A look at maximum atomic spin moment, surface energy and band gap in films that contain rubidium

For 8 films that contain rubidium, the maximum atomic spin moment, surface energy and band gap listed here come from calculations with PBEsol, carried out in VASP 6.6.1.

\begin{tabular}{lrrrrr}
\hline
crystal & crystal structure & film & max. spin moment of an atom (μB) & surface energy (J/m²) & band gap (eV) \\
\hline
Rb2OsBr6(111) & Fm-3m & 11.9 Å & 1.4 & 0.1 & 0.000 \\
RbFe2As2(101) & I4/mmm & 3.6 Å & 2.1 & 1.0 & 0.000 \\
RbZrFeAs2(100) & I-4m2 & 8.4 Å & 2.4 & 0.9 & 0.000 \\
RbFe2Bi2(101) & I4/mmm & 3.5 Å & 2.5 & 0.6 & 0.000 \\
RbMnSb(100) & P4/nmm & 11.5 Å & 3.9 & 0.4 & 0.000 \\
AmRbO2F2(11-20) & R-3m & 4.2 Å & 4.3 & 0.2 & 0.212 \\
RbGdSe2(11-20) & R-3m & 8.4 Å & 6.8 & 0.6 & 1.336 \\
RbGdS2(11-20) & R-3m & 4.1 Å & 6.8 & 0.5 & 2.123 \\
\hline
\end{tabular}

The highest surface energy in the table belongs to RbFe2As2(101), at 1.0 J/m², while Rb2OsBr6(111) sits at the other end with 0.1 J/m². In this set of crystals, the surface energy does not appear to depend in any clear way on the band gap. Among the 3 entries that contain iron, the mean surface energy is 0.8 J/m², while for the others it is 0.4 J/m².